## The maximum atomic spin moment, surface energy and work function of films with (001) faces

Calculations with PBEsol in VASP provided the maximum atomic spin moment, surface energy and work function of 6 films with (001) faces, which are listed in the table below.

```json
[
  {"crystal": "Fe2CoPt(001)", "crystal structure": "Cmcm", "film": "8.1 Å", "max. spin moment of an atom (μB)": 3.008, "surface energy (J/m²)": 2.1, "work function (eV)": 4.917},
  {"crystal": "Co3Ni2Pt(001)", "crystal structure": "I4_1/amd", "film": "5.3 Å", "max. spin moment of an atom (μB)": 1.943, "surface energy (J/m²)": 2.9, "work function (eV)": 4.813},
  {"crystal": "MnFe2Co2(001)", "crystal structure": "C2/m", "film": "8.9 Å", "max. spin moment of an atom (μB)": 2.608, "surface energy (J/m²)": 2.9, "work function (eV)": 4.363},
  {"crystal": "Fe(001)", "crystal structure": "bcc", "film": "8.4 Å", "max. spin moment of an atom (μB)": 2.895, "surface energy (J/m²)": 3.1, "work function (eV)": 4.046},
  {"crystal": "Ni5Pd(001)", "crystal structure": "P2/m", "film": "18.3 Å", "max. spin moment of an atom (μB)": 0.755, "surface energy (J/m²)": 2.4, "work function (eV)": 5.188},
  {"crystal": "MnFe2Ni3(001)", "crystal structure": "P2/m", "film": "18.2 Å", "max. spin moment of an atom (μB)": 2.829, "surface energy (J/m²)": 2.5, "work function (eV)": 5.005}
]
```

Crystals with a larger work function tend to have a lower surface energy. The comparison of Ni5Pd(001) with Fe2CoPt(001) departs from the trend: the work function is 5.188 eV for Ni5Pd(001) and 4.917 eV for Fe2CoPt(001), but the surface energy is 2.4 J/m² and 2.1 J/m², so Ni5Pd(001) has the higher value. Among these crystals, Fe(001) has the highest surface energy, at 3.1 J/m², and Fe2CoPt(001) the lowest, at 2.1 J/m².